This entry collects calculated values of the change in volume per atom, distance to the site's neighbours and substitution energy for 18 point defects in crystals that contain sulfur. All calculations were carried out in MACE at the MACE-MPA-0 level.

| crystal | crystal structure | defect | change in volume (%) | mean distance to neighbours (Å) | substitution energy (eV) |
|---|---|---|---|---|---|
| ZrSnSe2S2 | Cc | Al-doped, cell of 24 atoms | -2.422 | 2.5534 | -0.68 |
| Pb5Se4S | R-3m | Al-doped, cell of 30 atoms | -2.363 | 2.6967 | 0.20 |
| MgHgS2 | P-4m2 | Al-doped, cell of 32 atoms | -1.903 | 2.3029 | -1.91 |
| CuAsS | Pnma | Ni-doped, cell of 24 atoms | -1.047 | 2.2349 | 0.13 |
| In4CdP4S | R3m | Ge-doped, cell of 40 atoms | -1.040 | 2.4459 | 0.92 |
| ZnHgS2 | P3m1 | Cd-doped, cell of 36 atoms | -0.125 | 2.5352 | -1.04 |
| Ga2TeS2 | I4_1md | Sb-doped, cell of 40 atoms | 0.076 | 2.6942 | 1.24 |
| Zn2Cd3Se2S3 | Cm | P-doped, cell of 30 atoms | 0.335 | 2.3725 | 1.29 |
| Zn5HgSeS5 | P3m1 | P-doped, cell of 48 atoms | 0.423 | 2.3128 | 1.57 |
| ScS | rock salt | P-doped, cell of 32 atoms | 0.434 | 2.5609 | 0.36 |
| ZnCu2SiS4 | Pmn2_1 | Ge-doped, cell of 32 atoms | 0.888 | 2.2681 | 0.89 |
| ZrSO | P4/nmm | Se-doped, cell of 24 atoms | 1.026 | 2.9498 | 0.59 |
| HgS | P6_3mc | Bi-doped, +0.75% biaxial strain in the (0001) plane, cell of 32 atoms | 1.546 | 2.8482 | 1.22 |
| Sc2S3 | Fddd | Te-doped, cell of 40 atoms | 1.845 | 2.8562 | 1.42 |
| Mg2ZnS3 | Immm | Au-doped, cell of 30 atoms | 2.751 | 2.6930 | 1.87 |
| Cu2ZnSnS4 | I-4 | Bi-doped, cell of 32 atoms | 2.751 | 2.7041 | 1.84 |
| Mg4Se3S | Pm-3m | Sb-doped, cell of 32 atoms | 3.261 | 2.8498 | 2.94 |
| Zn6SeS5 | Cm | Sb-doped, cell of 24 atoms | 3.331 | 2.5292 | 2.79 |

Taken as a whole, the data suggest that a higher substitution energy is usually accompanied by a larger change in volume per atom. An exception is Sb-doped Ga2TeS2 compared with Se-doped ZrSO: its substitution energy is higher, 1.24 eV against 0.59 eV, yet its change in volume per atom, 0.076 %, is smaller than the 1.026 % of Se-doped ZrSO. The highest substitution energy in the table belongs to Sb-doped Mg4Se3S (2.94 eV), the lowest to Al-doped MgHgS2 (-1.91 eV). These are neutral defects. Their energies are referenced to atoms exchanged with the pure elements.